Crystals of three elements: net spin moment per atom and density of states near the Fermi level

Listed below are 8 crystals of three elements together with their net spin moment per atom and density of states near the Fermi level. All values were obtained from PBE calculations performed in FLEUR MaX-R8.1.

| crystal | structure | net moment per atom (μB) | DOS within 0.2 eV of the Fermi level (states/eV per atom) |
|---|---|---|---|
| TiVO4 | I-4m2 | 0.16 | 0.549 |
| CoAg2Pb | Heusler | 0.40 | 1.649 |
| MnCoSn4 | I422 | 0.50 | 0.721 |
| Ga2FeCo | Pmc2_1 | 0.70 | 0.827 |
| CoCuPt | I4mm | 0.72 | 0.922 |
| FeBC | P6_3mc | 0.88 | 0.417 |
| MnFePt6 | Fm-3m | 1.10 | 0.883 |
| Mn5FeSn2 | Amm2 | 1.31 | 0.843 |

Within the table, the net spin moment per atom is largest for Mn5FeSn2, at 1.31 μB, and smallest for TiVO4, at 0.16 μB. The density of states near the Fermi level does not follow the net spin moment per atom in any evident way within this set. Averaged over the 4 crystals that contain iron, the net spin moment per atom is 1.00 μB, while the remaining crystals average 0.45 μB.